**A table of elastic constant C44 and Young's modulus for crystals of two elements**

The table below lists the elastic constant C44 and Young's modulus of 12 crystals of two elements, all calculated with MACE-MPA-0 in MACE.

| crystal | structure | C44 (GPa) | Young's modulus (GPa) |
|---|---|---|---|
| Mg7Mn | Fm-3m | 33.60 | 51.20 |
| Al4Ga | I4/mmm | 18.50 | 56.58 |
| PdSi | P2_13 | 28.01 | 65.55 |
| Mg2Hf | cubic Laves | 37.86 | 97.05 |
| CrAl5 | P6_322 | 52.73 | 127.19 |
| ZrC | zinc blende | 64.49 | 135.59 |
| V4Pd5 | I4/mmm | 93.46 | 159.21 |
| Y2O3 | Ia-3 | 68.34 | 163.03 |
| Nb5P6 | P6_3/mcm | 88.76 | 185.11 |
| BP | zinc blende | 149.05 | 234.72 |
| Co7Cu | P4/mmm | 134.11 | 241.08 |
| Co2Ni | CdI2 type | 93.39 | 269.65 |

Next, compare elastic constant C44 and Young's modulus. In this table, a higher elastic constant C44 usually goes along with a higher Young's modulus. Exceptions do occur, such as V4Pd5 compared with Nb5P6. With 93.46 GPa against 88.76 GPa, V4Pd5 has the higher elastic constant C44, but its Young's modulus (159.21 GPa) is lower than that of Nb5P6 (185.11 GPa). Among these crystals, BP has the highest elastic constant C44 (149.05 GPa). The lowest value, 18.50 GPa, is found for Al4Ga. Even with almost the same elastic constant C44, 93.46 GPa for V4Pd5 and 93.39 GPa for Co2Ni, these two crystals differ clearly in Young's modulus, at 159.21 GPa and 269.65 GPa.